The table below covers 7 crystals that contain magnesium. Its columns give the density of states near the Fermi level and longitudinal speed of sound. None of these values was measured. They come from PBEsol calculations in VASP.

\begin{tabular}{lrrr}
\hline
crystal & structure & DOS within 0.2 eV of the Fermi level (states/eV per atom) & longitudinal speed of sound (km/s) \\
\hline
YMg2SbC & P4/mmm & 0.120 & 6.0 \\
LiMg & WC type & 0.486 & 5.5 \\
MgZnCdTe3 & P3m1 & 0.347 & 3.5 \\
Mg2Sn & antifluorite & 0.080 & 4.8 \\
MgNi2Ge & Heusler & 0.517 & 5.3 \\
LuYMgAl & F-43m & 0.577 & 4.5 \\
MgAg & R-3m & 0.315 & 4.0 \\
\hline
\end{tabular}

The longitudinal speed of sound and the density of states near the Fermi level do not follow each other in any clear way in this set. The longitudinal speed of sound spans a range from 3.5 km/s for MgZnCdTe3 to 6.0 km/s for YMg2SbC.